## Results for crystals of four elements: formation energies

The table lists the formation energies of 7 crystals of four elements, calculated with r2SCAN in VASP 6.6.1. The mean atomic mass was not calculated but followed directly from the formula of each crystal.

| crystal | structure | formation energy (eV/atom) | mean atomic mass (u) |
|---|---|---|---|
| Ta2NbCo2Cu | I4/mmm | 0.055 | 106.04 |
| GeSnTeS3 | P1 | -0.325 | 69.19 |
| BaSr2V3O9 | P-3m1 | -3.032 | 40.63 |
| Ti3Mo3C2O4 | P-3m1 | -1.117 | 43.29 |
| ZrHfTi2Si4 | Pm | -0.831 | 59.72 |
| TiWSiGe | Pmm2 | -0.170 | 83.11 |
| ZrTaNb2N4 | P4mm | -1.332 | 64.25 |

Among these crystals, the formation energy reached its maximum of 0.055 eV/atom for Ta2NbCo2Cu and its minimum of -3.032 eV/atom for BaSr2V3O9. The formation energy tended to be higher where the mean atomic mass was higher, with some exceptions. Compared with Ti3Mo3C2O4, ZrTaNb2N4 had a higher mean atomic mass (64.25 u against 43.29 u) but a lower formation energy (-1.332 eV/atom against -1.117 eV/atom), contrary to the trend.